Width of the top valence band, minimum direct gap and c/a ratio of crystals that contain oxygen

We calculated width of the top valence band, minimum direct gap and c/a ratio for 16 crystals that contain oxygen with r2SCAN, using the unnamed plane-wave code, and put the results in the table below. The mean atomic mass is fixed by the formula alone and isn't an output of the calculations.

\begin{tabular}{lrrrrr}
\hline
crystal & structure & mean atomic mass (u) & top valence band width (eV) & minimum direct gap (eV) & c/a \\
\hline
ZrSiO4 & I4\_1/amd & 30.55 & 0.9 & 5.46 & 0.904 \\
LaAlO3 & R-3c & 42.78 & 0.5 & 4.44 & 2.442 \\
Ga2O3 & corundum & 37.49 & 0.5 & 3.81 & 2.697 \\
KNbO3 & P4mm & 36.00 & 1.4 & 2.90 & 1.034 \\
SiO2 & P4\_12\_12 & 20.03 & 0.6 & 6.35 & 1.389 \\
BiVO4 & I4\_1/a & 53.99 & 0.9 & 2.52 & 2.269 \\
SiO2 & P3\_121 & 20.03 & 0.6 & 6.91 & 1.101 \\
TiO2 & anatase & 26.62 & 0.9 & 2.87 & 2.537 \\
GeO2 & P3\_121 & 34.88 & 0.2 & 4.28 & 1.138 \\
BeO & wurtzite & 12.51 & 2.5 & 8.55 & 1.624 \\
RbScS2O8 & P-3m1 & 26.88 & 0.3 & 4.77 & 1.517 \\
ZrO2 & P4\_2/nmc & 41.07 & 0.9 & 4.71 & 1.452 \\
La2O3 & P-3m1 & 65.16 & 0.4 & 4.35 & 1.557 \\
PbTiO3 & P4mm & 60.61 & 1.6 & 3.16 & 1.168 \\
BaTiO3 & P4mm & 46.64 & 1.3 & 2.71 & 1.035 \\
SiO2 & P3\_221 & 20.03 & 0.6 & 6.91 & 1.101 \\
\hline
\end{tabular}

Of all the crystals listed, BeO comes out with the largest width of the top valence band, 2.5 eV, while GeO2 has the smallest, 0.2 eV. There's no obvious trend connecting c/a ratio with width of the top valence band in these data.